Surface energy and minimum direct gap for a set of films that contain lithium

For 8 films that contain lithium, the surface energy and minimum direct gap given below were obtained from PBE calculations carried out in FLEUR.

```
crystal	crystal structure	film	surface energy (J/m²)	minimum direct gap (eV)
LiCl(110)	rock salt	9.1 Å	0.31	5.1
LiAlO2(11-20)	R-3m	12.7 Å	1.96	3.6
LiI(110)	rock salt	6.4 Å	0.21	3.3
Li2O(111)	antifluorite	10.7 Å	0.54	3.2
Li2SnN2(10-11)	P-3m1	10.1 Å	0.71	1.5
Li3As(11-20)	P6/mmm	6.8 Å	0.56	1.0
Li3Sb(110)	Fm-3m	18.5 Å	0.54	0.9
Li2AgSb(100)	Cmcm	12.1 Å	0.38	0.4
```

LiAlO2(11-20) and LiI(110) mark the two ends of the surface energy range, at 1.96 J/m² and 0.21 J/m² respectively. A comparison of the minimum direct gap and surface energy columns reveals no consistent trend.